# Calculated outward shift of the neighbours and maximum shift of a host atom of point defects in crystals that contain arsenic

I have now computed outward shift of the neighbours and maximum shift of a host atom for 11 point defects in crystals that contain arsenic with LDA, running GPAW, and the results are collected in the following table.

| crystal | crystal structure | defect | mean outward shift of neighbours (Å) | max. shift of a host atom (Å) |
|---|---|---|---|---|
| Al2InAs3 | P3m1 | Al vacancy (site 2 of 2), cell of 23 atoms | -0.5 | 2.047 |
| GaAs | wurtzite | As vacancy, cell of 35 atoms | -0.3 | 0.591 |
| AlInAsP | Pmm2 | In vacancy, cell of 31 atoms | -0.3 | 0.532 |
| Ga2InAs3 | Imm2 | In vacancy, cell of 29 atoms | -0.4 | 0.483 |
| K5AuAsP | P6_3mc | As vacancy, cell of 31 atoms | -0.3 | 0.479 |
| GaBAsP | R3m | P vacancy, −1.2% biaxial strain in the (0001) plane, cell of 27 atoms | 0.2 | 0.459 |
| Al2Ga2InAs5 | Imm2 | Ga vacancy (site 2 of 2), cell of 29 atoms | -0.3 | 0.284 |
| GaB5As6 | Pmm2 | B-on-As antisite (site 3 of 4), cell of 24 atoms | -0.2 | 0.272 |
| AlBAs2 | R3m | As-on-Al antisite, cell of 28 atoms | 0.1 | 0.226 |
| In6As5P | C222 | P-on-In antisite (next to 3 As and 1 P), cell of 24 atoms | -0.1 | 0.192 |
| AlGaIn4As6 | Cm | Al-on-In antisite (site 3 of 4), cell of 24 atoms | -0.1 | 0.126 |

The outward shift of the neighbours ranges from -0.5 Å for the Al vacancy in Al2InAs3 to 0.2 Å for the P vacancy in GaBAsP. As far as I can see, the maximum shift of a host atom tends to run against the outward shift of the neighbours: where the outward shift of the neighbours is larger, the maximum shift of a host atom is usually smaller. The trend fails for the P vacancy in GaBAsP and the P-on-In antisite in In6As5P. The P vacancy in GaBAsP leads in outward shift of the neighbours, 0.2 Å to -0.1 Å, and yet its maximum shift of a host atom of 0.459 Å is larger than the 0.192 Å of the P-on-In antisite in In6As5P. Averaged over the 3 crystals that contain boron, the outward shift of the neighbours is 0.0 Å. For the rest it is -0.3 Å.